# Computed values of lattice parameter a and formation energy for crystals of space group P4mm that contain arsenic

Calculations with LDA in CP2K 2026.2 were carried out for 6 crystals of space group P4mm that contain arsenic, and the resulting lattice parameter a and formation energy are tabulated below.

```
crystal     a (Å)  formation energy (eV/atom)
CoAsO3       3.54                     -0.9544
Rb2Ca2SbAs   5.14                     -0.8748
Mg2Tl3As3    5.05                     -0.0264
Mg2In3As3    4.35                     -0.0052
In2SbAs      4.64                      0.0188
Zn2HgAsP     3.88                      0.1162
```

For the crystals listed here, the lattice parameter a cannot be predicted from the formation energy in any clear way.